Lattice parameter a and c-axis Drude plasma energy for a set of crystals of space group P3m1 that contain carbon

For 11 crystals of space group P3m1 that contain carbon, the table gives lattice parameter a and c-axis Drude plasma energy. The values come from PBEsol calculations that I run in the unnamed plane-wave code. No calculation goes into the mean atomic mass. The formula fixes it.

| crystal | mean atomic mass (u) | a (Å) | c-axis Drude plasma energy (eV) |
|---|---|---|---|
| TaWC2 | 97.2 | 3.27 | 6.09 |
| ZrHf2CN2 | 81.4 | 3.23 | 6.53 |
| Hf2VCN2 | 74.7 | 3.14 | 3.78 |
| HfTaNb2C2 | 94.9 | 3.13 | 2.98 |
| Ta2Nb2CN | 95.6 | 3.11 | 5.35 |
| ZrTaCN | 74.5 | 3.06 | 5.23 |
| HfTaCN | 96.4 | 3.05 | 4.99 |
| Ti2Ta2CN | 80.6 | 3.04 | 3.19 |
| TiTaCN | 63.7 | 3.00 | 5.15 |
| AlWCO | 59.7 | 2.99 | 2.87 |
| V2WCN2 | 54.3 | 2.79 | 1.30 |

Of all the crystals here, ZrHf2CN2 comes out with the highest c-axis Drude plasma energy (6.53 eV), while V2WCN2 has the lowest (1.30 eV). Crystals with a larger lattice parameter a mostly have a higher c-axis Drude plasma energy as well, though not without exception. Against this tendency, HfTaNb2C2 has a larger lattice parameter a than TiTaCN (3.13 Å against 3.00 Å) and yet a lower c-axis Drude plasma energy (2.98 eV against 5.15 eV). Nearly the same lattice parameter a, 3.00 Å for TiTaCN and 2.99 Å for AlWCO, comes here with clearly different values of c-axis Drude plasma energy: 5.15 eV and 2.87 eV. With one element going down a group (TiTaCN 5.15 eV, ZrTaCN 5.23 eV, HfTaCN 4.99 eV), the c-axis Drude plasma energy changes direction along the way. These calculations do not show whether all of these crystals can be made, and some of them exist only on paper.